### Calculated density of states near the Fermi level and Fermi velocity for crystals of space group I4mm

Here are 6 crystals of space group I4mm with their density of states near the Fermi level and Fermi velocity. The values come from LDA calculations run in FLEUR. Structures: relaxed earlier with PBE, then used as they were. The mean atomic mass column isn't a calculated result. It follows directly from the formula.

| crystal | mean atomic mass (u) | DOS within 0.2 eV of the Fermi level (states/eV per atom) | mean Fermi velocity (×10⁵ m/s) |
|---|---|---|---|
| WSiGe | 95 | 0.189 | 4.7 |
| AlCuRu | 64 | 0.996 | 2.9 |
| FeCoPd | 74 | 0.933 | 2.8 |
| FeCoPt | 103 | 1.235 | 2.7 |
| AlRhRu | 77 | 1.381 | 2.5 |
| AlCoRu | 62 | 1.056 | 2.3 |

The highest density of states near the Fermi level belongs to AlRhRu (1.381 states/eV per atom), the lowest to WSiGe (0.189 states/eV per atom). Fermi velocity and density of states near the Fermi level tend to move in opposite directions here. The crystals with a higher Fermi velocity mostly show a lower density of states near the Fermi level.

Compare AlCuRu and FeCoPd: AlCuRu has a Fermi velocity of 2.9 ×10⁵ m/s and FeCoPd one of 2.8 ×10⁵ m/s, so AlCuRu has the higher Fermi velocity. Its density of states near the Fermi level is higher, though: 0.996 states/eV per atom for AlCuRu, 0.933 states/eV per atom for FeCoPd. For the 3 crystals that contain ruthenium, the density of states near the Fermi level averages 1.144 states/eV per atom. The others average 0.786 states/eV per atom.